Films with (10-10) faces: ionisation energy, band gap and electron affinity

This table contains 8 films with (10-10) faces. Their ionisation energy, band gap and electron affinity were computed with LDA in Quantum ESPRESSO. The geometries were taken from an earlier relaxation with PBE.

| crystal | crystal structure | film | ionisation energy (eV) | band gap (eV) | electron affinity (eV) |
|---|---|---|---|---|---|
| CdPbTe2(10-10) | R-3m | 7.8 Å | 5.14 | 0.7 | 4.43 |
| ZnO(10-10) | – | 11 Å, Zn at the surface | 6.26 | 0.9 | 5.38 |
| CdTe(10-10) | wurtzite | 16.2 Å | 5.50 | 0.9 | 4.61 |
| MgZn3CdHgO6(10-10) | – | 10 Å, Hg at the surface | 6.43 | 1.2 | 5.25 |
| ZnTe(10-10) | – | 11 Å, Te at the surface | 5.44 | 1.4 | 4.03 |
| AlAs(10-10) | wurtzite | 7.0 Å | 5.59 | 1.6 | 4.03 |
| SiC(10-10) | wurtzite | 21.4 Å, H-capped | 5.07 | 2.3 | 2.73 |
| LiCl(10-10) | wurtzite | 13.6 Å | 7.68 | 5.5 | 2.22 |

Among the crystals listed, ZnO(10-10) has the largest electron affinity, at 5.38 eV, and LiCl(10-10) the smallest, at 2.22 eV. In most cases, the band gap is smaller where the electron affinity is larger. One departure is seen for MgZn3CdHgO6(10-10), whose electron affinity of 5.25 eV is larger than the 4.43 eV of CdPbTe2(10-10), while its band gap of 1.2 eV is larger than the 0.7 eV of CdPbTe2(10-10). The 3 crystals that contain zinc have a mean electron affinity of 4.89 eV, against 3.60 eV for the remaining ones.